Comparing films with (10-10) faces by minimum direct gap and ionisation energy

Each of the 8 films with (10-10) faces in this table comes with its minimum direct gap and ionisation energy, as calculated with RPBE in SIESTA. For the geometry, an earlier relaxation with PBEsol was used.

```
crystal             crystal structure              film  minimum direct gap (eV)  ionisation energy (eV)
K2GeF6(10-10)                   P-3m1            19.5 Å                     6.21                    6.97
BN(10-10)                    wurtzite            13.2 Å                     4.66                    6.39
MgS(10-10)                     P6_3mc            10.4 Å                     2.81                    5.84
SiC(10-10)                     P6_3mc  10.7 Å, H-capped                     2.65                    4.94
AlGa3In2As6(10-10)               P31m            12.3 Å                     1.27                    4.76
Ga3As2P(10-10)                 P6_3mc            10.2 Å                     1.15                    4.72
Ge(10-10)                         R-3   6.4 Å, H-capped                     1.12                    4.69
Sr4Se3S(10-10)                   R-3m             6.3 Å                     1.54                    3.82
```

No crystal in the table exceeds the minimum direct gap of K2GeF6(10-10), at 6.21 eV, and none falls below that of Ge(10-10), at 1.12 eV. Here ionisation energy and minimum direct gap go hand in hand. Where the ionisation energy is higher, the minimum direct gap is usually larger too. Not every crystal fits. Ga3As2P(10-10) has an ionisation energy of 4.72 eV and Sr4Se3S(10-10) one of 3.82 eV, so the ionisation energy of Ga3As2P(10-10) is higher. Yet the minimum direct gap of Ga3As2P(10-10) is smaller: 1.15 eV against 1.54 eV.